**Comparing elastic constant C13, formation energy and minimum optical phonon frequency in crystals that contain manganese**

Using SevenNet with SevenNet-0, the elastic constant C13, formation energy and minimum optical phonon frequency were calculated for 16 crystals that contain manganese. The table below shows what came out.

| crystal | structure | C13 (GPa) | formation energy (eV/atom) | min. optical phonon at Γ (cm⁻¹) |
|---|---|---|---|---|
| Mn3Fe2Co3 | R-3m | −12 | 0.03 | 72.6 |
| Mn3CdTe4 | P-3m1 | 25 | −0.14 | 21.8 |
| KMnCuN2 | P-4m2 | 30 | −0.08 | 67.0 |
| LaMnAs | P4/nmm | 38 | −0.73 | 48.8 |
| MnCuTe2 | R-3m | 50 | −0.06 | 66.7 |
| YMnAs2 | P4/nmm | 55 | −0.83 | 13.5 |
| TaMnZnAl9 | P-6m2 | 64 | −0.11 | −53.2 |
| Mn2FeCo | P4/mmm | 94 | 0.01 | 80.7 |
| Mn6GaCdC2 | P4/mmm | 94 | −0.07 | 59.9 |
| VMnFe4 | P6_3mc | 99 | −0.05 | 66.7 |
| Mn3Al6CoCu2 | P4/mmm | 116 | −0.33 | 62.2 |
| MnAl3Ni4 | Im-3m | 139 | −0.49 | −47.2 |
| MnCo6Pt | P4/mmm | 139 | 0.00 | 76.4 |
| MnFeNi6 | P4/mmm | 147 | −0.04 | 129.1 |
| Mn2Mo | P6_3/mmc | 201 | −0.12 | 86.5 |
| Mn2FePt9 | P4/mmm | 204 | −0.26 | 44.8 |

Comparing any two crystals in the table, the one with the higher formation energy will usually have the higher minimum optical phonon frequency too. This is a general pattern rather than a rule without exceptions. We can see an exception when we compare TaMnZnAl9 with LaMnAs. TaMnZnAl9 has the higher formation energy (−0.11 eV/atom against −0.73 eV/atom), and yet its minimum optical phonon frequency of −53.2 cm⁻¹ is lower than the 48.8 cm⁻¹ of LaMnAs. Among these crystals, the minimum optical phonon frequency is highest for MnFeNi6, where it reaches 129.1 cm⁻¹. It is lowest for TaMnZnAl9, at −53.2 cm⁻¹. If we pick out the 3 crystals that contain aluminium, their mean minimum optical phonon frequency comes to −12.7 cm⁻¹. The others have a mean minimum optical phonon frequency of 64.2 cm⁻¹. Imaginary phonon frequencies are shown in the table as negative numbers. If one appears, we can conclude that the structure is not stable in the form given here.